The table lists the electron affinity, ionisation energy and band gap of 10 films with (11-20) faces, calculated with r2SCAN+D4 in VASP 6.6.1. Before these calculations, each structure was relaxed with PBE.

```
crystal,crystal structure,film,electron affinity (eV),ionisation energy (eV),band gap (eV)
LiCl(11-20),wurtzite,9.8 Å,1.280,7.92,6.643
Mg3ZnO4(11-20),P3m1,8.2 Å,2.904,5.68,2.772
MgCd2Te3(11-20),P3m1,4.7 Å,3.221,5.85,2.624
GaInAsP(11-20),P3m1,8.3 Å,3.798,5.51,1.714
HgCdSe2(11-20),P3m1,6.6 Å,4.319,5.95,1.632
GaInSb2(11-20),P3m1,4.5 Å,3.725,5.27,1.547
Ga2InSb2As(11-20),P3m1,4.4 Å,3.813,5.22,1.410
Cd5Se2S3(11-20),R-3m,4.0 Å,4.207,5.60,1.391
Ga3Sb2As(11-20),P3m1,8.6 Å,3.988,4.89,0.898
Si3C(11-20),P3m1,6.8 Å,4.523,4.85,0.328
```

Of all entries, LiCl(11-20) has the largest band gap, at 6.643 eV, and Si3C(11-20) the smallest, at 0.328 eV. Band gap and electron affinity tend to move in opposite directions in this table. HgCdSe2(11-20) and Ga2InSb2As(11-20) do not fit. The band gap is larger for HgCdSe2(11-20) (1.632 eV against 1.410 eV), while the electron affinity of HgCdSe2(11-20) is larger (4.319 eV against 3.813 eV).